# Computed maximum shift of a host atom and maximum gap near the Fermi level for oxygen interstitials in crystals that contain germanium

For 9 oxygen interstitials in crystals that contain germanium, the maximum shift of a host atom and maximum gap near the Fermi level were calculated with PBEsol using GPAW, and the results are collected in the table below.

\begin{tabular}{lrrrr}
\hline
crystal & crystal structure & defect & max. shift of a host atom (Å) & max. gap near the Fermi level (eV) \\
\hline
Si3Ge & P-4m2 & O interstitial, cell of 33 atoms & 0.4 & 0.499 \\
SiGe & Cm & O interstitial, cell of 33 atoms & 0.4 & 0.482 \\
Si2Ge5 & C2/m & O interstitial, cell of 29 atoms & 0.4 & 0.326 \\
Si3Ge3N8 & Imm2 & O interstitial, cell of 29 atoms & 0.5 & 0.978 \\
GeO2 & P3\_221 & O interstitial, cell of 28 atoms & 0.5 & 2.264 \\
Ge2N2O & Cmc2\_1 & O interstitial, cell of 31 atoms & 0.5 & 2.193 \\
SiGe5N8 & I-4 & O interstitial, cell of 29 atoms & 0.6 & 1.828 \\
SiGeO4 & P-42\_1m & O interstitial, cell of 25 atoms & 0.7 & 2.889 \\
Si3GeO8 & Pmmm & O interstitial, cell of 37 atoms & 0.7 & 3.669 \\
\hline
\end{tabular}

Among these crystals, the maximum gap near the Fermi level is largest for the O interstitial in Si3GeO8 (3.669 eV) and smallest for the O interstitial in Si2Ge5 (0.326 eV). In most cases, a larger maximum shift of a host atom is accompanied by a larger maximum gap near the Fermi level. The tendency does not hold for the O interstitial in SiGe5N8 and the O interstitial in GeO2. The maximum shift of a host atom is 0.6 Å for the O interstitial in SiGe5N8 and 0.5 Å for the O interstitial in GeO2, but the maximum gap near the Fermi level of the O interstitial in SiGe5N8, 1.828 eV, is smaller than the 2.264 eV of the O interstitial in GeO2. A mean maximum gap near the Fermi level of 2.754 eV is found for the 4 crystals that contain oxygen, compared with 0.823 eV for the rest of the table.